The band gap and mean nearest-neighbour distance of 10 crystals of space group Fm-3m are listed below. They were computed with GPAW, using PBEsol.

```
crystal    band gap (eV)  mean nearest-neighbour distance (Å)
Zn7Mo                0.0                               2.7076
La2HfCuS6            0.0                               2.5130
ZrGa12               0.0                               2.4671
V3Fe                 0.0                               2.5009
FeRu7                0.0                               2.6434
K2CuWF6              0.3                               2.2516
YScAl2O6             1.7                               1.9777
Ba2YBiO6             2.3                               2.2884
CaMnF6               2.4                               1.8650
Na3TlF6              3.5                               2.3257
```

The mean nearest-neighbour distance of Zn7Mo is 2.7076 Å, the largest in the table. The mean nearest-neighbour distance of CaMnF6 is 1.8650 Å, the smallest. As a tendency, the mean nearest-neighbour distance is smaller in crystals whose band gap is larger. This does not hold for every pair. Compare Na3TlF6 with YScAl2O6. The band gap is larger for Na3TlF6 (3.5 eV) than for YScAl2O6 (1.7 eV). Still, the mean nearest-neighbour distance of Na3TlF6 is larger, at 2.3257 Å against 1.9777 Å. As is usual for PBEsol, the calculated band gaps are likely smaller than measured ones.